For 7 crystals of three elements, we calculated the minimum optical phonon frequency and maximum zone-centre phonon frequency without LO shift with vdW-DF3-opt1, using Quantum ESPRESSO 7.5, and the results are collected in the table below. The column for mean atomic mass is derived from each formula and does not depend on the calculations.

| crystal | mean atomic mass (u) | min. optical phonon at Γ (cm⁻¹) | max. phonon at Γ, no LO shift (cm⁻¹) |
|---|---|---|---|
| Ca2SiO4 (I4/mmm) | 24.6 | 198 | 742.81 |
| Al2PN (P3m1) | 24.7 | 146 | 639.05 |
| CuPd2Sn (P4/mmm) | 98.8 | 94 | 204.62 |
| KNbS3 (Amm2) | 45.6 | 80 | 425.25 |
| LaAlGa (P-6m2) | 78.5 | 72 | 326.67 |
| AlIn6Sb7 (R3) | 112.0 | 42 | 286.01 |
| H3C4N (P-1) | 8.1 | -80 | 3117.55 |

The values of the minimum optical phonon frequency span from -80 cm⁻¹, found for H3C4N, to 198 cm⁻¹, found for Ca2SiO4. No clear connection between the mean atomic mass and the minimum optical phonon frequency emerges from these values. A negative entry among the phonon frequencies listed here denotes an imaginary frequency, and its presence shows that the crystal is not stable in the given structure.